**Crystals of space group P-6m2: densities of states near the Fermi level**

We take 8 crystals of space group P-6m2 and compare their densities of states near the Fermi level, calculated with PBEsol using GPAW. The formula alone gives the mean atomic mass. It does not depend on the calculations.

```
crystal    DOS within 0.2 eV of the Fermi level (states/eV per atom)  mean atomic mass (u)
Al2CdSiO6                                                        0.1                  29.0
Na2GaBC2                                                         0.1                  25.1
Y2InP3                                                           0.2                  64.3
Na2InBC2                                                         0.2                  32.6
W2SiGe                                                           0.3                 117.1
InAu4Bi                                                          0.4                 185.3
GaHg2BC2                                                         0.4                  84.3
GeSnPb2                                                          0.5                 151.4
```

Sort by density of states near the Fermi level and the mean atomic mass mostly climbs along, though a few crystals step out of line. Compare GaHg2BC2 and W2SiGe. The density of states near the Fermi level of GaHg2BC2 is higher (0.4 states/eV per atom against 0.3 states/eV per atom), but its mean atomic mass is lower (84.3 u against 117.1 u).

Whether all of these crystals can be made is not something these calculations show. Some exist only on paper so far.